Crystals that contain chlorine: minimum direct gaps

Calculation setup: GLLB-SC, code GPAW 26.7.0. The table gives minimum direct gaps for 8 crystals that contain chlorine. Before these calculations, all crystal structures were relaxed with r2SCAN. Note on the mass column: it is determined by the formula and involves no calculation.

```
crystal,mean atomic mass (u),minimum direct gap (eV)
K2AgSbCl6 (Fm-3m),52.05,3.3
Hg2ICl (I4mm),140.88,3.5
Cs2TiCl6 (Fm-3m),58.49,4.0
SnClF (P4/nmm),57.72,4.7
Rb2SnCl6 (Fm-3m),55.82,4.8
KClO3 (R3m),24.51,7.8
ZnBe2Cl6 (C222),32.90,7.8
CaCl2 (Pnnm),36.99,9.8
```

- Crystals with a higher mean atomic mass tend to have a smaller minimum direct gap, though not without exceptions.
- Compare Cs2TiCl6 with K2AgSbCl6: mean atomic mass 58.49 u against 52.05 u, so Cs2TiCl6 has the higher mean atomic mass. Its minimum direct gap, 4.0 eV, is still larger than the 3.3 eV of K2AgSbCl6.
- The largest minimum direct gap in the table belongs to CaCl2 (9.8 eV), the smallest to K2AgSbCl6 (3.3 eV).